### Crystals that contain oxygen: formation energies

Below are formation energies of 10 crystals that contain oxygen, calculated with LDA using CP2K. Mean atomic masses are from the formulas, not from the runs.

```
crystal    structure  formation energy (eV/atom)  mean atomic mass (u)
Mg4OF6      P4_2/nmc                      -3.482                  20.7
ScAl2GaO6         R3                      -3.175                  26.5
TiZnO3          Imma                      -2.630                  32.2
Al4O3         P2_1/m                      -2.072                  22.3
VInPb2O6        Pmm2                      -1.867                  67.6
CdGeH2O4          Pm                      -1.556                  31.4
Zn5Cd3O8        Amm2                      -1.408                  49.5
GeSnO2          P4mm                      -1.309                  55.8
NaBiO3          R-3c                      -1.171                  56.0
SnSO           P2_13                      -0.944                  55.6
```

At -0.944 eV/atom, the formation energy of SnSO is the highest here. The formation energy of Mg4OF6, -3.482 eV/atom, is the lowest. Crystals with a higher formation energy mostly have a higher mean atomic mass too. Compare SnSO and VInPb2O6: the formation energy of SnSO is higher (-0.944 eV/atom against -1.867 eV/atom), while its mean atomic mass is lower (55.6 u against 67.6 u).